The table lists c-axis lattice thermal conductivity at 300 K and volume per atom for 10 crystals that contain oxygen. We compute all values with PET-OMat-S in UPET.

| crystal | structure | c-axis lattice thermal conductivity at 300 K (W/(m K)) | volume per atom (Å³) |
|---|---|---|---|
| CdTiO3 | R-3 | 4 | 12.3 |
| MgZnO2 | P-6m2 | 33 | 11.6 |
| RbAlC2O6 | R-3 | 2 | 12.6 |
| ScGaIn2O6 | P-6m2 | 8 | 12.6 |
| KAlC2O6 | R-3 | 2 | 11.9 |
| LaScO3 | P-6m2 | 9 | 18.9 |
| MgTiO3 | R3c | 9 | 10.5 |
| CaMgC2O6 | R-3 | 5 | 11.1 |
| MgZn2O3 | I4/mmm | 8 | 10.0 |
| LaCuO2 | R-3m | 15 | 18.3 |

Averaged over the 3 crystals that contain carbon, the c-axis lattice thermal conductivity at 300 K is 3 W/(m K), against 12 W/(m K) for the rest. The c-axis lattice thermal conductivity at 300 K does not follow the volume per atom in any clear way here.